**Computed values of density and volume per atom for crystals of space group P6_3/mmc that contain oxygen**

For 8 crystals of space group P6_3/mmc that contain oxygen, the table gives the density and volume per atom as calculated with PBEsol in VASP 6.6.1. The column of mean atomic mass follows from the chemical formula and was not calculated.

| crystal | density (g/cm³) | mean atomic mass (u) | volume per atom (Å³) |
|---|---|---|---|
| PbO | 9.09 | 111.6 | 20.38 |
| CsTlO2 | 8.55 | 92.3 | 17.93 |
| Zr2O | 6.91 | 66.1 | 15.89 |
| ZnO | 5.94 | 40.7 | 11.37 |
| GaO | 5.45 | 42.9 | 13.05 |
| Ti2O | 5.17 | 37.2 | 11.97 |
| SrO | 4.31 | 51.8 | 19.97 |
| ScHO2 | 3.25 | 19.5 | 9.95 |

The volume per atom ranges from 9.95 Å³ for ScHO2 to 20.38 Å³ for PbO. On the whole, a higher mean atomic mass goes with a larger volume per atom. The tendency does not hold for CsTlO2 and SrO. Although CsTlO2 has a higher mean atomic mass (92.3 u, compared with 51.8 u), its volume per atom is smaller: 17.93 Å³ against 19.97 Å³.